This table contains calculated band gap, ionisation energy and electron affinity for 7 films that contain arsenic. Method: r2SCAN+rVV10. Program: the unnamed code. Lattice parameters and atomic positions come from an earlier relaxation with r2SCAN.

| crystal | crystal structure | film | band gap (eV) | ionisation energy (eV) | electron affinity (eV) |
|---|---|---|---|---|---|
| FeAsSe(100) | P2_1/c | 10.7 Å | 0.27 | 5.11 | 4.85 |
| CdPbAsP(010) | Cc | 12.9 Å | 0.39 | 5.13 | 4.74 |
| Al2Ga2AsP3(010) | Cm | 9.8 Å | 1.24 | 5.68 | 4.44 |
| Al2GaIn2As5(11-20) | R3m | 8.3 Å | 1.45 | 5.39 | 3.94 |
| In5Sb2AsP2(11-20) | R3m | 8.7 Å | 1.16 | 5.09 | 3.93 |
| Ga2In3As5(11-20) | R3m | 8.4 Å | 1.29 | 5.20 | 3.91 |
| Al2In3As5(11-20) | R3m | 4.2 Å | 2.02 | 5.58 | 3.56 |

The ionisation energy is highest for Al2Ga2AsP3(010) (5.68 eV) and lowest for In5Sb2AsP2(11-20) (5.09 eV). The table shows a tendency for the band gap to be larger in crystals whose ionisation energy is higher. Against the trend, Al2Ga2AsP3(010), although its ionisation energy (5.68 eV) is higher than that of Al2GaIn2As5(11-20) (5.39 eV), has a band gap of 1.24 eV, which is smaller than the 1.45 eV of Al2GaIn2As5(11-20).